### Point defects in crystals that contain germanium: calculated gap between filled and empty levels and maximum atomic spin moment

Listed below are the gap between filled and empty levels and maximum atomic spin moment of 9 point defects in crystals that contain germanium. All values were calculated at the WC level, with GPAW used throughout. The crystal structures had been relaxed beforehand with r2SCAN.

| crystal | crystal structure | defect | gap between filled and empty levels (eV) | max. spin moment of an atom (μB) |
|---|---|---|---|---|
| GeSb2Te4 | – | Ge vacancy, sheet, cell of 27 atoms | 0.0 | 0.002 |
| SiGe2 | C2/m | 25% Mn | 0.0 | 3.182 |
| GeCS4 | I-4 | Sb-doped, cell of 30 atoms | 0.2 | 0.109 |
| Si2GeN4 | Pm | 6.25% C | 0.4 | 0.243 |
| Si5GeN8 | Pm | 12.5% C | 0.1 | 0.224 |
| GeS2 | Fdd2 | Bi-doped, cell of 36 atoms | 0.2 | 0.168 |
| Si6Ge3Sn | R3m | Si vacancy (site 5 of 6), cell of 29 atoms | 0.0 | 0.000 |
| GeTe | R3m | Ti-doped, cell of 32 atoms | 0.0 | 1.205 |
| GeO2 | Pbcn | Co-doped, cell of 24 atoms | 0.1 | 0.595 |

No systematic dependence of the gap between filled and empty levels on the maximum atomic spin moment can be discerned from these data. The maximum atomic spin moment ranges from 0.000 μB for the Si vacancy in Si6Ge3Sn to 3.182 μB for SiGe2 with 25% Mn.